Calculations with r2SCAN in the unnamed plane-wave code gave the density of states near the Fermi level, defect formation energy and outward shift of the neighbours listed here for 8 point defects in crystals that contain aluminium.

\begin{tabular}{lrrrrr}
\hline
crystal & crystal structure & defect & DOS within 0.4 eV of the Fermi level (states/eV per atom) & defect formation energy (eV) & mean outward shift of neighbours (Å) \\
\hline
Ti5AlSb2 & I4/mcm & Ti-on-Al antisite, cell of 32 atoms & 0.96 & 2.021 & -0.02 \\
AlNi & CsCl type & Ni-on-Al antisite, cell of 32 atoms & 0.46 & -0.157 & 0.01 \\
ThAl2Au2 & P4/nmm & Au-on-Th antisite, cell of 30 atoms & 0.40 & 3.950 & 0.01 \\
AlCuAg & Imm2 & Al-on-Cu antisite, cell of 27 atoms & 0.21 & 0.475 & 0.02 \\
AlP & NiAs type & Al vacancy, cell of 71 atoms & 0.24 & 1.828 & 0.05 \\
AlMoB & Cmcm & Al-on-B antisite, cell of 30 atoms & 0.20 & 2.736 & 0.16 \\
ZnAl3C3 & R3m & C vacancy (next to 3 Al and 3 Zn), cell of 27 atoms & 0.21 & -1.289 & 0.24 \\
AlBSb2 & R3m & Sb vacancy (next to 1 Al and 3 B), cell of 27 atoms & 0.18 & 3.771 & 0.25 \\
\hline
\end{tabular}

At 0.25 Å, the outward shift of the neighbours of the Sb vacancy in AlBSb2 is the largest in the table. The smallest is that of the Ti-on-Al antisite in Ti5AlSb2, at −0.02 Å. The outward shift of the neighbours and the density of states near the Fermi level tend to move in opposite directions: a larger outward shift of the neighbours usually goes with a lower density of states near the Fermi level. The Al vacancy in AlP departs from this pattern relative to the Al-on-Cu antisite in AlCuAg. Its outward shift of the neighbours is larger, 0.05 Å against 0.02 Å, while its density of states near the Fermi level is higher, 0.24 states/eV per atom against 0.21 states/eV per atom.